## Calculated maximum shift of a host atom and defect formation energy of point defects in crystals that contain sulfur

The table lists 13 point defects in crystals that contain sulfur with their maximum shift of a host atom and defect formation energy, calculated with MACE-MPA-0 in MACE.

\begin{tabular}{lrrrr}
\hline
crystal & crystal structure & defect & max. shift of a host atom (Å) & defect formation energy (eV) \\
\hline
Cd3SeS2 & P3m1 & S vacancy (site 2 of 2), cell of 23 atoms & 0.720 & 2.6 \\
RbLuS2 & R-3m & S interstitial, cell of 29 atoms & 1.040 & 1.3 \\
Sn2TeS3 & Ima2 & S interstitial, cell of 25 atoms & 0.972 & 0.8 \\
Pb4Se3S & P4/mmm & Se-on-S antisite, cell of 32 atoms & 0.067 & -0.1 \\
ZnHgSeS & P3m1 & Zn-on-Hg antisite (site 4 of 4), cell of 48 atoms & 0.225 & -1.3 \\
Al2CS & R-3m & C vacancy, cell of 27 atoms & 0.150 & 1.2 \\
Zn3Cd2S5 & R3m & Zn vacancy (site 1 of 3), cell of 29 atoms & 0.144 & 3.5 \\
AlInS3 & R-3 & Al vacancy, cell of 29 atoms & 1.251 & 4.1 \\
MoSeS & – & Se-on-S antisite, sheet, cell of 36 atoms & 0.036 & 0.3 \\
MgCdSeS & Pmm2 & S-on-Se antisite (site 1 of 3), cell of 24 atoms & 0.097 & -0.3 \\
PbS & rock salt & Pb interstitial, cell of 33 atoms & 0.495 & 2.3 \\
SnS2 & – & Sn vacancy, sheet, cell of 35 atoms & 0.858 & 3.6 \\
MgSO4 & Cmcm & S vacancy, cell of 35 atoms & 1.232 & 9.1 \\
\hline
\end{tabular}

Defect formation energy: maximum for the S vacancy in MgSO4 (9.1 eV), minimum for the Zn-on-Hg antisite in ZnHgSeS (−1.3 eV). Where the maximum shift of a host atom is larger, the defect formation energy is mostly higher too. Against the tendency, the defect formation energy of the S interstitial in Sn2TeS3 is lower than that of the Zn vacancy in Zn3Cd2S5 (0.8 eV against 3.5 eV), although the S interstitial in Sn2TeS3 has the larger maximum shift of a host atom (0.972 Å against 0.144 Å). The tendency is also not followed by the Zn-on-Hg antisite in ZnHgSeS when compared with the Se-on-S antisite in MoSeS. Although a larger maximum shift of a host atom is recorded for the Zn-on-Hg antisite in ZnHgSeS (0.225 Å, against 0.036 Å for the Se-on-S antisite in MoSeS), its defect formation energy of −1.3 eV is lower than that of the Se-on-S antisite in MoSeS, which is 0.3 eV. A mean defect formation energy of 0.2 eV is found for the 5 crystals that contain selenium, against 3.2 eV for the rest. All defects were taken as neutral. Their energies refer to atoms exchanged with the pure elements.